### Crystals of space group I4mm: mean nearest-neighbour distance, density and band gap

For each of 10 crystals of space group I4mm, mean nearest-neighbour distance, density and band gap are given. These were obtained with PBEsol, run in ABINIT.

```
crystal     mean nearest-neighbour distance (Å)  density (g/cm³)  band gap (eV)
TiCu2AgMo                                2.6723             8.91            0.0
TiCu2AgW                                 2.6704            10.92            0.0
SnP                                      2.6148             5.73            0.0
Ta2NbSiC2                                2.2477            10.16            0.0
Zr2HfNb2N5                               2.2162             9.16            0.0
BaZr2PbO6                                2.1800             7.11            3.3
SrLaAlO4                                 2.0730             6.05            3.0
Li2TaNbO6                                1.9295             5.18            2.0
TaNbO5                                   1.9009             4.49            1.3
TaVO5                                    1.7947             4.40            0.2
```

A mean band gap of 2.0 eV is found for the 5 crystals that contain oxygen, against 0.0 eV for the rest. Where the band gap is larger, the mean nearest-neighbour distance is usually smaller.

Compare BaZr2PbO6 (band gap 3.3 eV, mean nearest-neighbour distance 2.1800 Å) with TaVO5 (band gap 0.2 eV, mean nearest-neighbour distance 1.7947 Å). BaZr2PbO6 has the larger band gap, yet the larger mean nearest-neighbour distance. The tendency is also broken by SrLaAlO4 and TaNbO5. The band gap of SrLaAlO4 is larger than that of TaNbO5 (3.0 eV compared with 1.3 eV), yet SrLaAlO4 shows a larger mean nearest-neighbour distance (2.0730 Å compared with 1.9009 Å).